For 13 crystals of space group R3c, we calculated the band gaps using r2SCAN as implemented in VASP, and the results are collected here. All structures had been relaxed with PBE before these calculations. Unlike the other columns, the mean atomic mass follows from the composition.

<table>
<tr><th>crystal</th><th>band gap (eV)</th><th>mean atomic mass (u)</th></tr>
<tr><td>MgSiO3</td><td>5.901</td><td>20</td></tr>
<tr><td>Zr3CN</td><td>0.000</td><td>60</td></tr>
<tr><td>LaAlSe3</td><td>2.643</td><td>81</td></tr>
<tr><td>LiNbO3</td><td>3.923</td><td>30</td></tr>
<tr><td>YScO3</td><td>5.104</td><td>36</td></tr>
<tr><td>AlInS3</td><td>2.016</td><td>48</td></tr>
<tr><td>ScInO3</td><td>3.254</td><td>42</td></tr>
<tr><td>ScAlO3</td><td>5.274</td><td>24</td></tr>
<tr><td>RuBiO3</td><td>0.000</td><td>72</td></tr>
<tr><td>ScGaO3</td><td>4.261</td><td>33</td></tr>
<tr><td>GaBiO3</td><td>3.511</td><td>65</td></tr>
<tr><td>MgZrO3</td><td>5.259</td><td>33</td></tr>
<tr><td>CrInO3</td><td>1.858</td><td>43</td></tr>
</table>

As a general tendency, the mean atomic mass is lower in crystals whose band gap is larger. For LaAlSe3 and Zr3CN the pattern is reversed: LaAlSe3 leads in band gap (2.643 eV against 0.000 eV), yet its mean atomic mass is higher (81 u against 60 u). Down a single group of the periodic table, the band gap declines step by step: ScAlO3 5.274 eV, ScGaO3 4.261 eV, ScInO3 3.254 eV. The mean band gap comes to 3.835 eV across the 10 crystals that contain oxygen, and to 1.553 eV across the others.